Calculated values of refractive index, minimum optical phonon frequency and minimum direct gap are reported here for 13 crystals of space group C2/m. All calculations used PBEsol as implemented in Quantum ESPRESSO.

```
crystal    long-wavelength refractive index  min. optical phonon at Γ (cm⁻¹)  minimum direct gap (eV)
Ba2TaBiO6                             2.372                            61.77                     2.49
Be3CdF8                               1.579                          −367.67                     5.20
Zr2HfSiO8                             2.191                            41.14                     2.57
YAl2InN4                              2.788                           143.52                     1.98
GaAlN2                                2.541                           169.15                     2.31
Sr2SiCN4                              2.004                           104.41                     1.67
K2BrCl                                1.587                            60.68                     4.57
Na2CO3                                1.543                           −73.95                     3.98
Mg3CdF8                               1.482                            70.03                     5.17
KTlO                                  2.280                            52.74                     1.73
V2ZnO6                                2.484                            72.60                     2.24
Y2ScInN4                              3.082                           108.96                     1.37
Li5SbO5                               1.820                           167.32                     3.36
```

The data show a tendency for refractive index to decrease as minimum direct gap increases: entries with a larger minimum direct gap mostly have a lower refractive index. GaAlN2 and Sr2SiCN4 do not follow this tendency. GaAlN2 has the larger minimum direct gap (2.31 eV against 1.67 eV), but its refractive index is higher (2.541 against 2.004). A second exception is V2ZnO6 against KTlO: the minimum direct gap of V2ZnO6 is larger (2.24 eV against 1.73 eV), yet its refractive index is higher (2.484 against 2.280). The highest refractive index in the table belongs to Y2ScInN4 (3.082), the lowest to Mg3CdF8 (1.482). Separating the 4 crystals that contain nitrogen from the others gives mean refractive indices of 2.604 and 1.926, respectively.

In the phonon table, negative frequencies stand for imaginary ones. An imaginary frequency means that the structure is not stable in this form.